Calculations with PBE in Quantum ESPRESSO gave the surface energy, electron affinity and mean nearest-neighbour distance of 12 films with (11-20) faces, which are collected in this table.

| crystal | crystal structure | film | surface energy (J/m²) | electron affinity (eV) | mean nearest-neighbour distance (Å) |
|---|---|---|---|---|---|
| ScGaN2(11-20) | P3m1 | 6.8 Å | 1.3 | 2.510 | 1.94 |
| SrZn2N2(11-20) | P-3m1 | 5.4 Å | 1.1 | 3.380 | 2.14 |
| MgZnCdO3(11-20) | P3m1 | 10.1 Å | 0.8 | 4.399 | 1.99 |
| Al2PN(11-20) | P3m1 | 5.2 Å | 0.7 | 3.971 | 1.98 |
| AlGaInP3(11-20) | P3m1 | 8.0 Å | 0.7 | 4.047 | 2.39 |
| Y4CdAs4S(11-20) | R3m | 6.8 Å | 0.6 | 3.381 | 2.68 |
| Ga2PN(11-20) | P3m1 | 5.3 Å | 0.5 | 4.434 | 2.02 |
| Bi(11-20) | R-3m | 6.9 Å | 0.4 | 4.283 | 2.96 |
| Zn4TeSe2S(11-20) | P3m1 | 6.1 Å | 0.2 | 3.607 | 2.41 |
| CsK3Cl4(11-20) | R-3m | 11.6 Å | 0.2 | 1.418 | 3.15 |
| Zn2Hg2SeS3(11-20) | P3m1 | 4.1 Å | 0.1 | 3.983 | 2.36 |
| SrCaBr4(11-20) | R-3m | 5.2 Å | 0.1 | 2.300 | 2.93 |

Crystals with a higher surface energy mostly had a smaller mean nearest-neighbour distance. Bi(11-20) and Zn2Hg2SeS3(11-20) went against this. With a surface energy of 0.4 J/m², Bi(11-20) exceeded Zn2Hg2SeS3(11-20), at 0.1 J/m², yet the mean nearest-neighbour distance of Bi(11-20) was 2.96 Å and thus larger than the 2.36 Å of Zn2Hg2SeS3(11-20). The values for SrZn2N2(11-20) and Al2PN(11-20) did not follow the tendency either. The surface energy was 1.1 J/m² for SrZn2N2(11-20) and 0.7 J/m² for Al2PN(11-20), so it was higher for SrZn2N2(11-20), and yet the mean nearest-neighbour distance of SrZn2N2(11-20), at 2.14 Å, was larger than the 1.98 Å of Al2PN(11-20). The 4 crystals that contain nitrogen had a mean surface energy of 0.9 J/m², the others one of 0.4 J/m².